Crystals that contain titanium and their volume per atom and maximum atomic spin moment

For 18 crystals that contain titanium, the volume per atom and maximum atomic spin moment were calculated with PBE, using VASP, and the results are collected in the following table.

\begin{tabular}{lrr}
\hline
crystal & volume per atom (Å³) & max. spin moment of an atom (μB) \\
\hline
EuHfTiPbO6 (F-43m) & 13.22 & 6.6 \\
KTi2FeO6 (P4/mmm) & 11.60 & 3.8 \\
Zr2Ti2Fe5Ni3 (P6\_3/mmc) & 13.47 & 1.8 \\
TiCl2 (fluorite) & 20.43 & 1.6 \\
Ti2Mn6C5 (R-3m) & 9.95 & 1.5 \\
Ti2Co3Pt3 (P6\_3/mmc) & 13.73 & 1.2 \\
TiTaO4 (Cmc2\_1) & 12.72 & 0.8 \\
Ti3VCo8 (R3m) & 12.08 & 0.7 \\
NaTiS2 (R-3m) & 18.42 & 0.6 \\
TiCoCuPt (P4mm) & 13.46 & 0.6 \\
TiNi4W (F-43m) & 12.43 & 0.5 \\
TiIn (CsCl type) & 19.41 & 0.3 \\
TiSiSnC (P3m1) & 17.98 & 0.2 \\
Ti2Ni21B6 (Fm-3m) & 9.89 & 0.0 \\
Ti10Co3Sb3 (P-62m) & 16.55 & 0.0 \\
Ti4CoSi (P4/mcc) & 15.28 & 0.0 \\
TiVGe (Pnma) & 15.17 & 0.0 \\
Ti3Fe4RuC2 (P4/mbm) & 11.05 & 0.0 \\
\hline
\end{tabular}

The volume per atom ranges from 9.89 Å³ for Ti2Ni21B6 to 20.43 Å³ for TiCl2. For this set, the maximum atomic spin moment and the volume per atom appear to be unrelated. A mean volume per atom of 11.93 Å³ is found for the 3 crystals that contain nickel, compared with 14.74 Å³ for the rest.